# Computed band gaps in a set of crystals that contain phosphorus

For 13 crystals that contain phosphorus, the band gaps were calculated with LAK, using VASP. The results are given in the following table. The crystal structures had been relaxed beforehand with a different method, PBE. The mean atomic mass requires no calculation of the kind described here. It is fixed by the formula.

| crystal | mean atomic mass (u) | band gap (eV) |
|---|---|---|
| Mn2P (P-62m) | 46.9 | 0.0 |
| Ta2Nb2As3P (P1) | 100.4 | 0.0 |
| Ga2PN (R3m) | 46.1 | 0.0 |
| Al2PN (R3m) | 24.7 | 0.3 |
| B5AsP2N2 (Cm) | 21.9 | 0.6 |
| AlInSbP (Pmm2) | 73.6 | 0.8 |
| Cu4SnP10 (R3m) | 45.5 | 0.8 |
| B2PN (R3m) | 16.7 | 0.8 |
| In3AsP2 (I-4m2) | 80.2 | 1.0 |
| Ga2In3AsP4 (R3m) | 68.3 | 1.1 |
| Al5P4N (R3m) | 27.3 | 1.3 |
| InP (wurtzite) | 72.9 | 1.5 |
| BP (wurtzite) | 20.9 | 1.6 |

In this table the band gap and the mean atomic mass show no clear relation. A mean band gap of 1.1 eV is found for the 4 crystals that contain indium, and one of 0.6 eV for the others. Along B2PN 0.8 eV, Al2PN 0.3 eV, Ga2PN 0.0 eV, where a single element moves down its group, the band gap decreases from each member to the next.